For 7 crystals of space group I-4, the effective hole mass, minimum direct gap and volume per atom were calculated with r2SCAN+D3(BJ)-ATM. The calculations were performed with the unnamed code, and the results are collected in the table. The calculations do not establish that each of these crystals can be made, and several are known only as hypothetical structures.

| crystal | hole mass (mₑ) | minimum direct gap (eV) | volume per atom (Å³) |
|---|---|---|---|
| LuYV2O8 | 2.1 | 3.1 | 11.48 |
| YV2InO8 | 2.4 | 2.5 | 11.29 |
| YV2AlO8 | 1.7 | 2.5 | 10.46 |
| YV2GaO8 | 1.8 | 2.3 | 10.70 |
| MgCdSn2P4 | 0.3 | 1.4 | 24.96 |
| MgAg2GeSe4 | 0.4 | 1.0 | 25.50 |
| SrCdSn2P4 | 0.2 | 0.5 | 27.46 |

In general, a larger effective hole mass is accompanied by a larger minimum direct gap. Counter to this tendency, the minimum direct gap of YV2InO8 (2.5 eV) is smaller than that of LuYV2O8 (3.1 eV), even though the effective hole mass of YV2InO8 is larger (2.4 mₑ vs 2.1 mₑ).